**Calculated volume per atom, density and net spin moment per atom of crystals of space group R-3m**

For 13 crystals of space group R-3m, the table gives the volume per atom, density and net spin moment per atom. These are calculated values, obtained with PBEsol in VASP 6.6.1. Keep in mind that the mean atomic mass is simply worked out from the formula and is not an output of the calculations.

```
crystal    volume per atom (Å³)  density (g/cm³)  mean atomic mass (u)  net moment per atom (μB)
TiNbO4                     9.66             5.87                  34.1                      0.16
Ni3Cu                     10.59             9.40                  59.9                      0.38
Co3Cu                     10.60             9.41                  60.1                      1.17
FeCoNi6                   10.60             9.14                  58.4                      0.99
GaCuF4                    10.82             5.35                  34.9                      0.02
CrFe3                     10.84             8.41                  54.9                      1.37
Sc2Fe17C3                 11.08             7.32                  48.9                      1.31
NiAuO2                    11.15            10.71                  71.9                      0.20
In2Fe4Co                  13.36             9.09                  73.1                      1.44
Hf2FePt3                  16.10            17.16                 166.3                      0.31
Gd2SeO                    18.64             9.12                 102.4                      0.00
MnNiTe2                   19.77             7.75                  92.2                      0.82
Li3Ce2Ag                  20.65             5.48                  68.2                      0.36
```

The mean atomic mass mostly follows the volume per atom. Crystals whose volume per atom is larger generally show a higher mean atomic mass. There are exceptions, Sc2Fe17C3 among them. Its volume per atom (11.08 Å³) is larger than that of Co3Cu (10.60 Å³), while its mean atomic mass (48.9 u) is lower than that of Co3Cu (60.1 u). The volume per atom spans a range from 9.66 Å³ for TiNbO4 up to 20.65 Å³ for Li3Ce2Ag, which mark the smallest and largest values in the set. Averaged over the 3 crystals that contain copper, the volume per atom is 10.67 Å³, compared with 14.19 Å³ for the rest.